The table below lists the elastic constant C11, Poisson's ratio and minimum optical phonon frequency of 11 crystals of space group I4/mmm, which I calculated with EAM in LAMMPS.

\begin{tabular}{lrrr}
\hline
crystal & C11 (GPa) & Poisson's ratio & min. optical phonon at Γ (cm⁻¹) \\
\hline
Ta8Co & 207 & 0.353 & 52.24 \\
W4Mo3 & 486 & 0.293 & 81.33 \\
CoAg2 & 208 & 0.339 & 104.33 \\
CuAg3 & 142 & 0.362 & 113.03 \\
FeCo4 & 267 & 0.354 & 120.12 \\
Co2Ag & 235 & 0.348 & 124.02 \\
AgPd3 & 205 & 0.385 & 127.48 \\
AlCu8 & 233 & 0.342 & 135.90 \\
Co2NiAg & 171 & 0.371 & 138.67 \\
FeCo4Ni4 & 297 & 0.325 & 167.85 \\
Fe3Co2 & 222 & 0.329 & 169.47 \\
\hline
\end{tabular}

The lowest elastic constant C11 in this set is that of CuAg3 (142 GPa), and the highest is that of W4Mo3 (486 GPa). Crystals with a higher elastic constant C11 tend to have a lower Poisson's ratio, although the trend is not without exceptions.

This does not hold for FeCo4 and CoAg2. Although the elastic constant C11 of FeCo4 is higher (267 GPa compared with 208 GPa), its Poisson's ratio of 0.354 is higher than the 0.339 of CoAg2. The mean elastic constant C11 is 192 GPa among the 5 crystals that contain silver and 285 GPa among the others.